### Distance to the site's neighbours, change in volume per atom and density of states near the Fermi level for a set of point defects in crystals that contain sulfur

This file holds distance to the site's neighbours, change in volume per atom and density of states near the Fermi level for 7 point defects in crystals that contain sulfur. The values come from PBE calculations run in CP2K 2026.2.

```
crystal	crystal structure	defect	mean distance to neighbours (Å)	change in volume (%)	DOS within 0.4 eV of the Fermi level (states/eV per atom)
Ti2CuS4	spinel	Al-doped, cell of 28 atoms	2.271	0.852	0.579
ReMoTe2S2	Imm2	25% P	2.376	0.021	0.551
Ti4TeS3	P-6m2	25% W	2.441	-1.265	0.816
ScS	Immm	25% Zr, −0.75% biaxial strain in the (110) plane	2.597	0.211	0.546
Hf2S	P6_3/mmc	Br-doped, cell of 24 atoms	2.777	1.306	0.497
LaS	rock salt	3.7% Se	3.024	0.409	0.448
ZrWS4	Pc	6.25% Sb	3.050	2.849	0.450
```

The table shows a trend. Where the distance to the site's neighbours is larger, the density of states near the Fermi level is mostly lower. The trend does not hold for Ti4TeS3 with 25% W and Al-doped Ti2CuS4. Distance to the site's neighbours: 2.441 Å for Ti4TeS3 with 25% W, 2.271 Å for Al-doped Ti2CuS4. Density of states near the Fermi level: 0.816 states/eV per atom for Ti4TeS3 with 25% W, 0.579 states/eV per atom for Al-doped Ti2CuS4. So Ti4TeS3 with 25% W has the larger distance to the site's neighbours, but its density of states near the Fermi level is higher. Among these crystals, the density of states near the Fermi level of Ti4TeS3 with 25% W is highest, at 0.816 states/eV per atom. The density of states near the Fermi level of LaS with 3.7% Se is lowest, at 0.448 states/eV per atom.